Table: density and volume per atom of crystals that contain sulfur

The table lists density and volume per atom for 7 crystals that contain sulfur, calculated with PBE in VASP 6.6.1.

```
crystal            density (g/cm³)  volume per atom (Å³)
Be7S (P1)                     2.01                  9.81
BeS (Cmmm)                    2.55                 13.39
MgSeS4 (F-43m)                3.48                 18.42
V3MoS8 (P-6m2)                3.52                 19.88
ZrTiS3 (P4mm)                 3.54                 22.08
FeRu2SnS4 (I-42m)             5.47                 19.16
Ge2Bi2S (Cmc2_1)              6.25                 31.64
```

Crystals with a higher density mostly have a larger volume per atom. The comparison between FeRu2SnS4 and V3MoS8 breaks the pattern. The density is 5.47 g/cm³ for FeRu2SnS4 and 3.52 g/cm³ for V3MoS8, but the volume per atom of FeRu2SnS4, 19.16 Å³, is smaller than the 19.88 Å³ found for V3MoS8. For density in g/cm³, take 1.6605 times the ratio of mean atomic mass (u) to volume per atom (Å³). The density ranges from 2.01 g/cm³ for Be7S to 6.25 g/cm³ for Ge2Bi2S. Measured volumes are usually slightly smaller than those from PBE, so measured densities are slightly higher.